Calculated volume per atom and density of 17 crystals of space group P4mm (PBE, VASP 6.6.1). The formula alone gives the mean atomic mass. It is not a calculated result.

| crystal | volume per atom (Å³) | density (g/cm³) | mean atomic mass (u) |
|---|---|---|---|
| PbTiO3 | 14.02 | 7.18 | 61 |
| Zn3GeN | 15.83 | 5.93 | 57 |
| LaTe4 | 36.53 | 5.90 | 130 |
| LuY3O2 | 22.26 | 5.89 | 79 |
| HfH5 | 8.68 | 5.85 | 31 |
| La3N | 33.00 | 5.42 | 108 |
| K2AlRu4 | 22.64 | 5.34 | 73 |
| Sc2GaSbAs2 | 22.79 | 5.24 | 72 |
| Ga2PdS2 | 21.21 | 4.85 | 62 |
| K2Ru2B | 20.33 | 4.76 | 58 |
| Si3BTe2 | 20.72 | 4.68 | 58 |
| Al2GaP2 | 19.97 | 3.09 | 37 |
| SiF | 13.28 | 2.94 | 24 |
| Sc3BN2 | 16.71 | 2.88 | 29 |
| KF | 17.31 | 2.79 | 29 |
| C | 8.76 | 2.28 | 12 |
| MgBe | 22.08 | 1.25 | 17 |

The volume per atom ranges from 8.68 Å³ for HfH5 to 36.53 Å³ for LaTe4. A higher mean atomic mass tends to go with a larger volume per atom, with some exceptions. Compared with MgBe, PbTiO3 has the higher mean atomic mass (61 u against 17 u), yet its volume per atom of 14.02 Å³ is smaller than the 22.08 Å³ of MgBe.